The table lists density and band gap for 8 crystals with the rock-salt structure. All values were calculated with LDA in VASP 6.6.1.

```
crystal  density (g/cm³)  band gap (eV)
InSb                 7.3           0.00
ZrC                  6.8           0.00
YSb                  6.3           0.00
YN                   6.1           0.01
CaZn                 3.3           0.00
RbH                  3.0           2.42
KF                   2.8           6.35
NaH                  1.5           3.54
```

Crystals with a larger band gap mostly have a lower density. Compare YN with CaZn. The band gap is 0.01 eV for YN and 0.00 eV for CaZn, so it is larger for YN. The density is 6.1 g/cm³ for YN and 3.3 g/cm³ for CaZn, which is higher for YN.

With LDA, calculated band gaps usually come out smaller than measured values. LDA usually gives volumes slightly smaller than measured ones. The densities are therefore slightly too high.